The table lists the mean nearest-neighbour distance, energy above the bulk and electron affinity of 6 sheets that contain fluorine, all calculated with r2SCAN+D3(BJ) in VASP.

\begin{tabular}{lrrrr}
\hline
crystal & form & mean nearest-neighbour distance (Å) & energy above the bulk (J/m²) & electron affinity (eV) \\
\hline
PbF4 & 3 layers & 2.04 & 0.39 & 8.4 \\
SnF4 & 4 layers & 1.95 & 0.50 & 7.1 \\
VF4 & single layer & 1.81 & 0.23 & 7.1 \\
SrSbSe2F & single layer & 2.58 & 0.51 & 4.8 \\
SrBiS2F & single layer & 2.55 & 0.58 & 4.1 \\
BaSnF4 & single layer & 2.32 & 0.29 & 1.3 \\
\hline
\end{tabular}

- The highest energy above the bulk in the table belongs to SrBiS2F (0.58 J/m²), the lowest to VF4 (0.23 J/m²).
- Crystals with a larger mean nearest-neighbour distance mostly have a higher energy above the bulk as well.
- With a mean nearest-neighbour distance of 2.32 Å, BaSnF4 exceeds SnF4 (1.95 Å) in this respect, yet the energy above the bulk of BaSnF4, 0.29 J/m², is lower than that of SnF4, 0.50 J/m².